# Computed longitudinal speed of sound, volume per atom, band gap and Poisson's ratio for a set of crystals of three elements

In this example, 10 crystals of three elements are compared. Their longitudinal speed of sound, volume per atom, band gap and Poisson's ratio were calculated with vdW-DF-C09, using SIESTA.

```
crystal	structure	longitudinal speed of sound (km/s)	volume per atom (Å³)	band gap (eV)	Poisson's ratio
Ti3NbN4	Pm-3m	9.607	9.733	0.0	0.23
In2PN	P-4m2	4.814	20.582	0.0	0.33
Ba3Al2In2	Immm	3.086	35.321	0.0	0.33
Zn3CuO4	Pm-3m	6.553	9.489	0.0	0.33
SrInSn	P6_3/mmc	3.378	30.619	0.0	0.26
InAlN2	P-4m2	6.785	12.990	1.2	0.31
YHfNi4	F-43m	5.238	13.851	0.0	0.31
Al2PN	R3m	8.280	15.291	0.0	0.29
LaScO3	P-6m2	6.226	18.460	1.3	0.36
LuGaO3	cubic perovskite	6.170	10.890	2.9	0.27
```

It can be seen that volume per atom and longitudinal speed of sound mostly run in opposite directions: the crystals with a larger volume per atom usually have a lower longitudinal speed of sound. Not all crystals follow the trend, as Al2PN and LuGaO3 show. The volume per atom is larger for Al2PN (15.291 Å³ versus 10.890 Å³), but the longitudinal speed of sound of Al2PN, 8.280 km/s, is higher than that of LuGaO3, 6.170 km/s.

Another exception is seen when LaScO3 is compared with YHfNi4. Although the volume per atom of LaScO3 is larger (18.460 Å³ versus 13.851 Å³), the longitudinal speed of sound of LaScO3 is higher, with 6.226 km/s against 5.238 km/s. When the mean longitudinal speed of sound is taken separately, 4.516 km/s is obtained for the 4 crystals that contain indium and 7.012 km/s for the others. The lowest longitudinal speed of sound in this set, 3.086 km/s, belongs to Ba3Al2In2, and the highest longitudinal speed of sound, 9.607 km/s, belongs to Ti3NbN4.